Using VASP 6.6.1 with r2SCAN, we computed the ionisation energy, electron affinity and band gap of 12 films with (001) faces. The table gives the values.

| crystal | crystal structure | film | ionisation energy (eV) | electron affinity (eV) | band gap (eV) |
|---|---|---|---|---|---|
| LiH(001) | rock salt | 10.1 Å | 4.304 | 1.4 | 2.9 |
| BaSe(001) | rock salt | 16.7 Å | 4.447 | 2.1 | 2.3 |
| PbF2(001) | P4_12_12 | 10.0 Å | 6.638 | 2.2 | 4.4 |
| BaCeO3(001) | Pnma | 12.4 Å | 5.321 | 3.0 | 2.3 |
| Si(001) | diamond | 5.4 Å, H-capped | 5.557 | 3.3 | 2.3 |
| HfTiO4(001) | C2/m | 12.9 Å | 7.001 | 3.4 | 3.6 |
| SiGe(001) | C2/c | 9.6 Å, H-capped | 4.485 | 3.8 | 0.7 |
| RuS2(001) | Pa-3 | 5.6 Å | 5.132 | 4.0 | 1.1 |
| CdO(001) | P4_2/mnm | 5.4 Å | 5.561 | 4.9 | 0.7 |
| Ga2O3(001) | C2/m | 5.6 Å | 7.063 | 5.1 | 2.0 |
| AgReO4(001) | I4_1/a | 11.6 Å | 7.345 | 5.1 | 2.2 |
| NbNiO4(001) | P2/c | 7.5 Å | 7.313 | 6.9 | 0.4 |

The electron affinity and the band gap mostly moved in opposite directions: where the electron affinity was larger, the band gap was usually smaller. AgReO4(001) and SiGe(001) went against the tendency. The electron affinity was larger for AgReO4(001) (5.1 eV) than for SiGe(001) (3.8 eV), while the band gap of AgReO4(001) (2.2 eV) was larger than that of SiGe(001) (0.7 eV). HfTiO4(001) and BaSe(001) also went against the trend: HfTiO4(001) had the larger electron affinity (3.4 eV against 2.1 eV), yet its band gap was larger than that of BaSe(001) (3.6 eV against 2.3 eV). The largest band gap in the table was found for PbF2(001), at 4.4 eV. The smallest band gap was that of NbNiO4(001), at 0.4 eV.